# Crystals of space group Pm: estimated Vickers hardness and lattice parameter b

Here are estimated Vickers hardness and lattice parameter b of 12 crystals of space group Pm. Every number comes from a SevenNet-l3i5 calculation in SevenNet.

| crystal | estimated Vickers hardness (GPa) | b (Å) |
|---|---|---|
| Ga3AlN4 | 14.92 | 3.1924 |
| Al2Ga3InN6 | 12.79 | 3.2362 |
| Al2Ga2PN3 | 8.78 | 3.3049 |
| Al2Ga3InP6 | 5.86 | 3.9344 |
| In2AsP | 4.05 | 4.2914 |
| Ga4In4SbAs6P | 3.71 | 4.2374 |
| Al5GaSb3As3 | 3.49 | 4.2373 |
| In6SbAs3P2 | 3.47 | 4.3597 |
| GaInAsN | 3.42 | 3.6921 |
| GaIn3As2N2 | 2.79 | 3.7036 |
| Ga4In2Sb5P | 2.78 | 4.4047 |
| Al5GaSb5As | 2.71 | 4.3458 |

Of all entries, Ga3AlN4 has the highest estimated Vickers hardness, at 14.92 GPa. Al5GaSb5As has the lowest, at 2.71 GPa. Crystals with a larger lattice parameter b tend to have a lower estimated Vickers hardness, though not without exceptions. The tendency breaks for In2AsP and GaInAsN. Although the lattice parameter b of In2AsP (4.2914 Å) is larger than that of GaInAsN (3.6921 Å), the estimated Vickers hardness of In2AsP (4.05 GPa) is higher than that of GaInAsN (3.42 GPa). Splitting the table, the 7 crystals that contain arsenic average 3.38 GPa in estimated Vickers hardness, against 9.03 GPa for all others.